### Computed density of states near the Fermi level, work function and maximum atomic spin moment across films with (110) faces

The table below lists the density of states near the Fermi level, work function and maximum atomic spin moment of 7 films with (110) faces. I calculate all values with WC in SIESTA. The structures come from an earlier relaxation with PBE, not with the method used here.

| crystal | crystal structure | film | DOS within 0.2 eV of the Fermi level (states/eV per atom) | work function (eV) | max. spin moment of an atom (μB) |
|---|---|---|---|---|---|
| ZnFeNiSn(110) | P4mm | 4.3 Å | 0.81 | 4.244 | 2.6 |
| Fe2NiPt(110) | Pmmm | 6.4 Å | 0.90 | 4.865 | 3.0 |
| ScTaCo2(110) | P4/mmm | 13.1 Å | 0.88 | 3.451 | 0.7 |
| MnAlNiPd(110) | P4mm | 8.3 Å | 0.45 | 4.521 | 4.2 |
| FeCo(110) | CsCl type | 8.0 Å | 0.68 | 4.741 | 2.9 |
| MnNi2Sn(110) | Heusler | 8.6 Å | 0.64 | 4.302 | 4.1 |
| Co2PdPt(110) | Pmmm | 8.7 Å | 1.28 | 5.131 | 2.0 |

MnAlNiPd(110) has the largest maximum atomic spin moment in the table, 4.2 μB, and ScTaCo2(110) the smallest, 0.7 μB. Crystals with a higher density of states near the Fermi level mostly have a smaller maximum atomic spin moment, though not without exception. Compare Fe2NiPt(110) with ZnFeNiSn(110). The density of states near the Fermi level is 0.90 states/eV per atom for Fe2NiPt(110) and 0.81 states/eV per atom for ZnFeNiSn(110). The maximum atomic spin moment is 3.0 μB and 2.6 μB. So Fe2NiPt(110) has the higher density of states near the Fermi level and yet the larger maximum atomic spin moment. The mean maximum atomic spin moment is 3.5 μB among the crystals that contain nickel (there are 4) and 1.9 μB among the others.